## Table of point defects in crystals that contain lithium with outward shift of the neighbours and maximum shift of a host atom

Below are 18 point defects in crystals that contain lithium. Their outward shift of the neighbours and maximum shift of a host atom were calculated with r2SCAN. The program was VASP 6.6.1.

```
crystal    crystal structure                                                                 defect  mean outward shift of neighbours (Å)  max. shift of a host atom (Å)
Li2GaRh                F-43m                                    Rh-on-Ga antisite, cell of 32 atoms                                  0.01                           0.04
Li2AgSn              Heusler                                    Ag-on-Sn antisite, cell of 32 atoms                                 -0.04                           0.04
Li2InAg                F-43m                                    Li-on-In antisite, cell of 32 atoms                                 -0.04                           0.08
Li3Sb             Cu3Au type                             Li vacancy (site 1 of 2), cell of 31 atoms                                 -0.02                           0.12
Li2MgPb              Heusler                                           Mg vacancy, cell of 31 atoms                                 -0.20                           0.20
Li6VCl8                Fm-3m                             Cl vacancy (5-fold site), cell of 29 atoms                                  0.02                           0.17
Li2GePbS4              I-42m                                           Li vacancy, cell of 31 atoms                                  0.00                           0.26
LiIO3                   P6_3                                           Li vacancy, cell of 29 atoms                                  0.15                           0.45
LiF                rock salt                                            F vacancy, cell of 31 atoms                                  0.03                           0.03
LiIn               CsCl type                                           In vacancy, cell of 31 atoms                                 -0.09                           0.09
Li2AlAg                F-43m            Ag-on-Li antisite (next to 4 Al and 4 Li), cell of 32 atoms                                 -0.02                           0.04
CaLiN                   Pnma                                           Ca vacancy, cell of 23 atoms                                 -0.41                           2.30
Li3PS4                 I-42m                                      P-on-S antisite, cell of 32 atoms                                  0.04                           0.16
Li2MnN2                P-3m1                                           Mn vacancy, cell of 44 atoms                                  0.15                           0.25
Li2TaNbO6                 R3                      Nb-on-Li antisite (site 2 of 2), cell of 40 atoms                                  0.01                           0.23
LiCoAs                P4/nmm                                    As-on-Co antisite, cell of 24 atoms                                  0.08                           0.34
Li2O                    R-3m  Li vacancy, +1.6% biaxial strain in the (111) plane, cell of 23 atoms                                  0.09                           0.20
LiSb                  P4/mmm                                    Sb-on-Li antisite, cell of 32 atoms                                  0.08                           0.09
```

Compare the maximum shift of a host atom with the outward shift of the neighbours. No clear pattern appears.